Table of maximum zone-centre phonon frequency without LO shift, density of states near the Fermi level and formation energy for crystals of space group Pm-3m

Values of maximum zone-centre phonon frequency without LO shift, density of states near the Fermi level and formation energy are given for 6 crystals of space group Pm-3m. All were calculated with r2SCAN in the unnamed code.

| crystal | max. phonon at Γ, no LO shift (cm⁻¹) | DOS within 0.2 eV of the Fermi level (states/eV per atom) | formation energy (eV/atom) |
|---|---|---|---|
| In4Se3S | 152.11 | 0.477 | -0.54 |
| YB6 | 1345.87 | 0.117 | -0.47 |
| HfTa3C4 | 658.64 | 0.268 | -0.85 |
| Sc3NbN4 | 544.05 | 0.198 | -1.99 |
| Sc3AgN | 424.13 | 1.348 | -1.01 |
| GaCd3C | 417.75 | 0.351 | 0.75 |

In this set, the formation energy shows no clear dependence on the maximum zone-centre phonon frequency without LO shift. Of all entries, GaCd3C has the highest formation energy, 0.75 eV/atom, and Sc3NbN4 the lowest formation energy, -1.99 eV/atom.